# Maximum atomic spin moment and density of states near the Fermi level of crystals that contain chromium: calculated values

We calculated the maximum atomic spin moment and density of states near the Fermi level of 9 crystals that contain chromium using PW91 as implemented in VASP. The table below collects the values. Before these calculations, the crystal structures had been relaxed with PBE.

```
crystal,structure,max. spin moment of an atom (μB),DOS within 0.2 eV of the Fermi level (states/eV per atom)
MnCrB8,C2/m,0.579,0.182
CrHg2O4,I4/mmm,0.902,0.354
Ca2TiCrO6,P4/mmm,1.776,0.313
Ti4CrN5,R-3m,2.160,0.449
Ba2MnCrO6,P-3m1,2.181,0.479
Ti4Cr2CN,P-3m1,2.184,0.695
Hf4Cr2CN,P-3m1,2.383,0.638
Sc2CrSiN4,P-6m2,2.818,0.405
CrAu4,I4/m,3.568,0.514
```

Among these crystals, Ti4Cr2CN had the highest density of states near the Fermi level, at 0.695 states/eV per atom, and MnCrB8 the lowest, at 0.182 states/eV per atom. Where the maximum atomic spin moment was larger, the density of states near the Fermi level was usually higher too.

A counterexample came from Sc2CrSiN4 and Ba2MnCrO6: with 2.818 μB the maximum atomic spin moment of Sc2CrSiN4 was larger than the 2.181 μB of Ba2MnCrO6, but its density of states near the Fermi level of 0.405 states/eV per atom was lower than 0.479 states/eV per atom. A similar departure appeared when CrAu4 was set beside Ti4Cr2CN. Although the maximum atomic spin moment of CrAu4 was larger, at 3.568 μB to 2.184 μB, its density of states near the Fermi level was lower, at 0.514 states/eV per atom against 0.695 states/eV per atom. Averaged over the 4 crystals that contain nitrogen, the density of states near the Fermi level came to 0.547 states/eV per atom. For the others it was 0.368 states/eV per atom. Ba2MnCrO6 and Ti4Cr2CN had nearly the same maximum atomic spin moment, 2.181 μB and 2.184 μB, but clearly different densities of states near the Fermi level: 0.479 states/eV per atom and 0.695 states/eV per atom.